# Density of states near the Fermi level and net spin moment per atom of crystals that contain strontium

Given below are density of states near the Fermi level and net spin moment per atom of 18 crystals that contain strontium, as calculated with PBE using GPAW. Structures were relaxed beforehand with PBEsol, not with the method used here.

```
crystal,DOS within 0.2 eV of the Fermi level (states/eV per atom),net moment per atom (μB)
SrCo2P2 (I4/mmm),0.7,0.12
SrMnP2 (P4/nmm),0.8,0.00
SrMn2As2 (P-3m1),0.4,0.00
SrCaCr2O5 (Pmmm),0.7,0.53
SrMnIn2 (P4/nmm),0.8,0.00
Sr2Mn2SiGe (Pmm2),0.7,1.23
SrCaCo2O5 (Pmmm),0.6,0.55
Sr2RhO4 (I4/mmm),0.4,0.14
Sr2CuSbO6 (Fm-3m),0.3,0.00
SrRuO3 (I4/mcm),0.5,0.35
SrCaMn2O5 (Pmmm),0.1,0.75
Sr2CdOsO6 (Fm-3m),0.4,0.20
Sr2HgOsO6 (Fm-3m),0.4,0.20
SrMnPb2 (P4/nmm),0.7,0.00
SrFePt (Imma),0.8,0.87
Sr2NbRuO6 (I4/m),0.3,0.09
Ba2SrIrO6 (Fm-3m),0.3,0.27
Sr2CaFeO4 (Pmmm),0.2,0.42
```

In this table, the density of states near the Fermi level does not follow the net spin moment per atom in any clear way. Averaged over the 4 crystals that contain calcium, the net spin moment per atom is 0.56 μB. Over the remaining crystals it is 0.25 μB.